Computed band gap on the k-point mesh, maximum atomic spin moment, formation energy and volume per atom for crystals that contain manganese

This memo covers 12 crystals that contain manganese. Their band gap on the k-point mesh, maximum atomic spin moment, formation energy and volume per atom come from PBE+U calculations run in VASP and are given in the table that follows. Gaps under 0.1 eV are given as zero.

```
crystal      structure  gap on the k-point mesh (eV)  max. spin moment of an atom (μB)  formation energy (eV/atom)  volume per atom (Å³)
Ba2Mn7F18          P-1                           3.7                              4.67                      −3.232                 14.59
V7MnO12F4         Amm2                           0.9                              4.54                      −2.616                 11.31
Ta2Mn2Fe2O9      P-3c1                           3.0                              4.59                      −2.531                 11.87
NaVMnO4           Pnma                           2.7                              4.60                      −2.314                 13.02
Na2Mn2B2O7          Cc                           0.8                              3.89                      −2.278                 12.52
Mn3CrGeO7         P6_3                           0.0                              4.50                      −2.071                 11.95
MnSn2O5           Cmcm                           0.3                              4.61                      −2.050                 14.06
MgMnPdO4          Imma                           0.5                              4.49                      −1.890                 11.63
NaMn2CoO6         C2/m                           1.9                              3.16                      −1.811                 12.26
Mn3AgO6             Cc                           0.5                              3.88                      −1.640                 13.81
EuMn4P12          Im-3                           0.0                              6.68                      −0.454                 14.86
EuMn4B4         P4_2/n                           0.0                              6.60                      −0.295                 11.16
```

The table shows an inverse tendency between band gap on the k-point mesh and formation energy. A larger band gap on the k-point mesh mostly comes with a lower formation energy. Mn3AgO6 and Mn3CrGeO7 go against this tendency. The band gap on the k-point mesh of Mn3AgO6 (0.5 eV) is larger than that of Mn3CrGeO7 (0.0 eV), yet its formation energy (−1.640 eV/atom) is higher than the formation energy of Mn3CrGeO7 (−2.071 eV/atom).